Calculations with LDA in GPAW gave the volume per atom and density listed here for 14 crystals of space group P-3m1 that contain tin. Unlike the other columns, the mean atomic mass was fixed by the formula alone.

| crystal | mean atomic mass (u) | volume per atom (Å³) | density (g/cm³) |
|---|---|---|---|
| GeSn2Te3 | 115.5 | 28.354 | 6.8 |
| SnPb2Se3 | 128.3 | 26.801 | 8.0 |
| SiSn | 73.4 | 26.146 | 4.7 |
| InAuSn2 | 137.3 | 24.701 | 9.2 |
| ZrSnSe4 | 87.6 | 23.928 | 6.1 |
| GeSn2Se3 | 91.2 | 23.918 | 6.3 |
| Sn3SeS2 | 83.2 | 23.781 | 5.8 |
| Si2Sn | 58.3 | 23.443 | 4.1 |
| Si3Sn | 50.7 | 22.792 | 3.7 |
| GeSn2S3 | 67.7 | 21.421 | 5.2 |
| HfSnS4 | 70.9 | 21.189 | 5.6 |
| CuAg5Sn6 | 109.6 | 20.924 | 8.7 |
| Cd2SnS3 | 73.3 | 20.272 | 6.0 |
| TiSnS4 | 49.1 | 19.630 | 4.2 |

For volume per atom, the extremes were GeSn2Te3 at 28.354 Å³ and TiSnS4 at 19.630 Å³. Crystals with a higher mean atomic mass mostly had a larger volume per atom as well. A counterexample was CuAg5Sn6 compared with SiSn. Its mean atomic mass of 109.6 u exceeded the 73.4 u of SiSn, but its volume per atom of 20.924 Å³ was smaller than the 26.146 Å³ of SiSn. The series GeSn2S3 21.421 Å³, GeSn2Se3 23.918 Å³, GeSn2Te3 28.354 Å³ differed in one element only, taken down a group, and the volume per atom rose throughout.